## Density and mean nearest-neighbour distance for a set of crystals of space group P3m1

For 9 crystals of space group P3m1, we calculated the density and mean nearest-neighbour distance using PET-MAD-S 1.6 as implemented in UPET, and the results are collected here. Mean atomic masses are taken from the chemical formulas rather than from the calculations.

| crystal | density (g/cm³) | mean nearest-neighbour distance (Å) | mean atomic mass (u) |
|---|---|---|---|
| HgPb2Te2S | 6.34 | 2.862 | 150.4 |
| Hg3Te2S | 7.61 | 2.707 | 148.2 |
| MgZn5Hg2Te8 | 5.97 | 2.687 | 110.8 |
| MgBeSe2 | 3.67 | 2.324 | 47.8 |
| BeHgS2 | 5.79 | 2.204 | 68.4 |
| Nb2VCN2 | 7.39 | 2.174 | 46.1 |
| VW2CN2 | 12.93 | 2.141 | 76.4 |
| Si5C | 2.53 | 2.125 | 25.4 |
| TiNbN2 | 5.61 | 1.967 | 42.2 |

HgPb2Te2S shows the largest mean nearest-neighbour distance in the table, at 2.862 Å, while TiNbN2 shows the smallest, at 1.967 Å. Crystals with a higher mean atomic mass tend to have a larger mean nearest-neighbour distance as well. An exception appears for VW2CN2 and MgBeSe2, where VW2CN2 has the higher mean atomic mass (76.4 u against 47.8 u) but a smaller mean nearest-neighbour distance (2.141 Å against 2.324 Å).